## Crystals that contain zirconium, with densities of states near the Fermi level

We calculated the densities of states near the Fermi level of 6 crystals that contain zirconium with PBEsol, using Quantum ESPRESSO 7.5. The table collects the results. Before these calculations, the structures had been relaxed with PBE. The mean atomic mass is read off the formula. It is not an output of the calculations.

| crystal | mean atomic mass (u) | DOS within 0.2 eV of the Fermi level (states/eV per atom) |
|---|---|---|
| Zr4C3N (Pm-3m) | 52 | 0.2 |
| ZrSi (Pnma) | 60 | 0.3 |
| CaZrSi2Pb2 (Imm2) | 100 | 0.6 |
| CaZrSi2Sn2 (Imm2) | 71 | 0.5 |
| SrZrSi2Ge2 (Imm2) | 63 | 0.4 |
| CaZrSi2Ge2 (Imm2) | 55 | 0.4 |

The density of states near the Fermi level ranges from 0.2 states/eV per atom for Zr4C3N up to 0.6 states/eV per atom for CaZrSi2Pb2. Crystals with a higher mean atomic mass mostly have a higher density of states near the Fermi level too. CaZrSi2Ge2 and ZrSi are one counterexample. The mean atomic mass of ZrSi (60 u) is higher than that of CaZrSi2Ge2 (55 u), but the density of states near the Fermi level of ZrSi (0.3 states/eV per atom) is lower than that of CaZrSi2Ge2 (0.4 states/eV per atom). Split the table: 3 crystals contain calcium. Their mean density of states near the Fermi level is 0.5 states/eV per atom, against 0.3 states/eV per atom for the rest.